Computed density and volume per atom of crystals of three elements

This table holds calculated values, not measured ones: the density and volume per atom of 7 crystals of three elements, obtained with SevenNet-l3i5 in SevenNet 0.13.0. Unlike the other columns, the mean atomic mass follows from the formula alone.

| crystal | mean atomic mass (u) | density (g/cm³) | volume per atom (Å³) |
|---|---|---|---|
| Ga3In2As5 (R3m) | 81 | 5.17 | 26.1 |
| Mg2SO4 (P2/c) | 21 | 2.18 | 15.7 |
| HfMoO5 (Pm) | 51 | 5.88 | 14.3 |
| Ti3AlN (Pm-3m) | 37 | 4.35 | 14.1 |
| SrNbO3 (Imma) | 46 | 5.59 | 13.6 |
| NbVO4 (Cmmm) | 35 | 4.95 | 11.6 |
| MnCoP (Pnma) | 48 | 7.11 | 11.3 |

On the whole, the density is higher where the mean atomic mass is higher, though not in every case. Compare Ga3In2As5 with MnCoP. Although Ga3In2As5 has the higher mean atomic mass, 81 u against 48 u, its density of 5.17 g/cm³ is lower than that of MnCoP, 7.11 g/cm³. Ga3In2As5 is the less dense of the two although its atoms are heavier. The reason is that they take up more room, 26.1 Å³ per atom against 11.3 Å³ for MnCoP. The density ranges from 2.18 g/cm³ for Mg2SO4 to 7.11 g/cm³ for MnCoP.